### Summary of volume per atom, maximum zone-centre phonon frequency without LO shift and minimum optical phonon frequency in crystals of three elements

Using SevenNet with SevenNet-l3i5, we computed the volume per atom, maximum zone-centre phonon frequency without LO shift and minimum optical phonon frequency of 13 crystals of three elements. The table summarizes the results. The mean atomic mass column is taken from the formulas rather than computed.

```json
[
  {"crystal": "CsHfSb", "structure": "P4/nmm", "mean atomic mass (u)": 144.39, "volume per atom (Å³)": 42.85, "max. phonon at Γ, no LO shift (cm⁻¹)": 167, "min. optical phonon at Γ (cm⁻¹)": 29.9},
  {"crystal": "InCuSe2", "structure": "R-3m", "mean atomic mass (u)": 84.08, "volume per atom (Å³)": 20.69, "max. phonon at Γ, no LO shift (cm⁻¹)": 150, "min. optical phonon at Γ (cm⁻¹)": 39.9},
  {"crystal": "Hf2RuN3", "structure": "P-3m1", "mean atomic mass (u)": 83.35, "volume per atom (Å³)": 11.29, "max. phonon at Γ, no LO shift (cm⁻¹)": 503, "min. optical phonon at Γ (cm⁻¹)": -274.9},
  {"crystal": "Hf3TiS8", "structure": "P-4m2", "mean atomic mass (u)": 69.98, "volume per atom (Å³)": 20.24, "max. phonon at Γ, no LO shift (cm⁻¹)": 370, "min. optical phonon at Γ (cm⁻¹)": -62.1},
  {"crystal": "ScAlAs2", "structure": "P4/mmm", "mean atomic mass (u)": 55.45, "volume per atom (Å³)": 19.94, "max. phonon at Γ, no LO shift (cm⁻¹)": 241, "min. optical phonon at Γ (cm⁻¹)": 53.2},
  {"crystal": "Zn3Sn2O5", "structure": "Imm2", "mean atomic mass (u)": 51.36, "volume per atom (Å³)": 15.03, "max. phonon at Γ, no LO shift (cm⁻¹)": 510, "min. optical phonon at Γ (cm⁻¹)": 44.5},
  {"crystal": "TiWO4", "structure": "Pc", "mean atomic mass (u)": 49.28, "volume per atom (Å³)": 10.84, "max. phonon at Γ, no LO shift (cm⁻¹)": 684, "min. optical phonon at Γ (cm⁻¹)": 104.7},
  {"crystal": "Al7As4P3", "structure": "C2", "mean atomic mass (u)": 41.53, "volume per atom (Å³)": 22.20, "max. phonon at Γ, no LO shift (cm⁻¹)": 412, "min. optical phonon at Γ (cm⁻¹)": 91.9},
  {"crystal": "ZrGeO4", "structure": "P2_1/m", "mean atomic mass (u)": 37.98, "volume per atom (Å³)": 11.98, "max. phonon at Γ, no LO shift (cm⁻¹)": 831, "min. optical phonon at Γ (cm⁻¹)": 73.3},
  {"crystal": "Fe3NiB4", "structure": "Imm2", "mean atomic mass (u)": 33.68, "volume per atom (Å³)": 8.02, "max. phonon at Γ, no LO shift (cm⁻¹)": 762, "min. optical phonon at Γ (cm⁻¹)": 122.8},
  {"crystal": "Mg4MnS5", "structure": "P3m1", "mean atomic mass (u)": 31.25, "volume per atom (Å³)": 22.81, "max. phonon at Γ, no LO shift (cm⁻¹)": 383, "min. optical phonon at Γ (cm⁻¹)": 26.7},
  {"crystal": "Al3As3N8", "structure": "Pm", "mean atomic mass (u)": 29.84, "volume per atom (Å³)": 12.06, "max. phonon at Γ, no LO shift (cm⁻¹)": 940, "min. optical phonon at Γ (cm⁻¹)": 110.4},
  {"crystal": "Mg2SO4", "structure": "P2/c", "mean atomic mass (u)": 20.67, "volume per atom (Å³)": 15.71, "max. phonon at Γ, no LO shift (cm⁻¹)": 1109, "min. optical phonon at Γ (cm⁻¹)": 71.2}
]
```

Across the table, maximum zone-centre phonon frequency without LO shift and volume per atom mostly move in opposite directions, a higher maximum zone-centre phonon frequency without LO shift usually meaning a smaller volume per atom. Mg2SO4 runs against this trend: its maximum zone-centre phonon frequency without LO shift is higher than that of Hf2RuN3 (1109 cm⁻¹ against 503 cm⁻¹), yet its volume per atom, at 15.71 Å³, is larger than the 11.29 Å³ of Hf2RuN3. A further case is Al7As4P3 against ScAlAs2. With 412 cm⁻¹, Al7As4P3 has the higher maximum zone-centre phonon frequency without LO shift (against 241 cm⁻¹), but its volume per atom is larger, at 22.20 Å³ compared with 19.94 Å³. Taken as a group, the 3 crystals that contain hafnium have a mean volume per atom of 24.79 Å³, while the others have one of 15.93 Å³. Any negative frequency in this table is an imaginary one, and it shows that the crystal is not stable in this form.